Calculated gap between filled and empty levels and distance to the site's neighbours for lead-doped crystals that contain sulfur

For 20 lead-doped crystals that contain sulfur, gap between filled and empty levels and distance to the site's neighbours were computed with r2SCAN, using VASP 6.6.1, and are collected below.

| crystal | crystal structure | defect | gap between filled and empty levels (eV) | mean distance to neighbours (Å) |
|---|---|---|---|---|
| AlCuS2 | I-42d | Pb-doped, cell of 32 atoms | 0.00 | 2.6482 |
| LuScB2S6 | R-3 | Pb-doped, cell of 40 atoms | 0.00 | 2.8191 |
| TlS | I4/mcm | Pb-doped, cell of 32 atoms | 0.00 | 3.2954 |
| SnSbPS6 | R3 | Pb-doped, cell of 36 atoms | 0.00 | 2.8841 |
| K2Sb4S7 | C2/c | Pb-doped, cell of 26 atoms | 0.00 | 2.8555 |
| CoCu2SnS4 | I-42m | Pb-doped, cell of 32 atoms | 0.00 | 2.7362 |
| Cu2HgSnS4 | I-42m | Pb-doped, cell of 32 atoms | 0.00 | 2.5798 |
| TlBiSeS | R3m | Pb-doped, cell of 28 atoms | 0.00 | 3.1164 |
| Tl2SnAs2S6 | P-3 | Pb-doped, cell of 33 atoms | 0.00 | 2.6569 |
| BaYCuS3 | Cmcm | Pb-doped, cell of 36 atoms | 0.00 | 2.7144 |
| ScCuTeS | Pmm2 | Pb-doped, cell of 32 atoms | 0.00 | 2.6886 |
| CdCu2SnS4 | I-42m | Pb-doped, cell of 32 atoms | 0.02 | 2.5772 |
| HgS | zinc blende | Pb-doped, cell of 32 atoms | 0.44 | 2.8107 |
| NbCu3S4 | P-43m | Pb-doped, cell of 32 atoms | 0.46 | 2.9592 |
| MnGa2S4 | I-4 | Pb-doped, cell of 35 atoms | 0.61 | 2.6680 |
| SnS2 | I4_1/amd | Pb-doped, cell of 24 atoms | 0.73 | 2.6732 |
| SnS | Pnma | Pb-doped, cell of 32 atoms | 1.17 | 2.7693 |
| CdS | zinc blende | Pb-doped, cell of 32 atoms | 1.27 | 2.8089 |
| Sr2SnS4 | Ama2 | Pb-doped, cell of 28 atoms | 2.14 | 2.5020 |
| Sr2GeS4 | P2_1/m | Pb-doped, cell of 28 atoms | 2.54 | 3.0421 |

Of all entries, Pb-doped TlS comes out with the largest distance to the site's neighbours (3.2954 Å) and Pb-doped Sr2SnS4 with the smallest distance to the site's neighbours (2.5020 Å). No clear relation between distance to the site's neighbours and gap between filled and empty levels shows up in this table. With almost equal distance to the site's neighbours, 2.8191 Å for Pb-doped LuScB2S6 and 2.8089 Å for Pb-doped CdS, the two still end up far apart in gap between filled and empty levels, at 0.00 eV and 1.27 eV. The 3 crystals that contain thallium have a mean distance to the site's neighbours of 3.0229 Å, against 2.7492 Å for the rest.